**Calculated values of volume per atom and density for crystals that contain chlorine**

For 10 crystals that contain chlorine, the volume per atom and density were calculated with AM05 using SIESTA. The results are tabulated below. The mean atomic masses were derived from the formulas alone.

\begin{tabular}{lrrrr}
\hline
crystal & structure & volume per atom (Å³) & mean atomic mass (u) & density (g/cm³) \\
\hline
Na2BrCl & P4/mmm & 25.3 & 40 & 2.6 \\
K2PdCl4 & P4/mmm & 28.7 & 47 & 2.7 \\
ZnCl2 & I-42d & 27.8 & 45 & 2.7 \\
K2FeCuCl6 & P4/mmm & 23.2 & 41 & 2.9 \\
Na3In2Cl5 & C2/m & 26.8 & 48 & 3.0 \\
BaLa2Cl8 & C2/m & 27.1 & 64 & 3.9 \\
Tl2BiAsCl8 & Immm & 33.4 & 81 & 4.0 \\
TlBiCl4 & Cmmm & 35.8 & 93 & 4.3 \\
Cu3TeS3Cl & R3m & 19.8 & 56 & 4.7 \\
Ag3TeS3Cl & R3m & 24.8 & 73 & 4.9 \\
\hline
\end{tabular}

Where the density was higher, the mean atomic mass was usually higher too. Cu3TeS3Cl (density 4.7 g/cm³, mean atomic mass 56 u) and Tl2BiAsCl8 (density 4.0 g/cm³, mean atomic mass 81 u) did not fit: the crystal with the higher density had the lower mean atomic mass. Density is mean atomic mass divided by volume per atom. For Tl2BiAsCl8 the heavier atoms were outweighed by a larger volume per atom, 33.4 Å³ compared with 19.8 Å³ for Cu3TeS3Cl, so Tl2BiAsCl8 was the less dense of the two. A further departure was recorded for Ag3TeS3Cl relative to TlBiCl4. Its density was higher (4.9 g/cm³ against 4.3 g/cm³), and its mean atomic mass was nevertheless lower (73 u against 93 u). TlBiCl4 came out less dense than Ag3TeS3Cl while having heavier atoms. Each atom occupied 35.8 Å³ in TlBiCl4 against 24.8 Å³ in Ag3TeS3Cl, and with density given by mean atomic mass over volume per atom, that accounted for the result. The highest density in the table belonged to Ag3TeS3Cl (4.9 g/cm³), the lowest to Na2BrCl (2.6 g/cm³).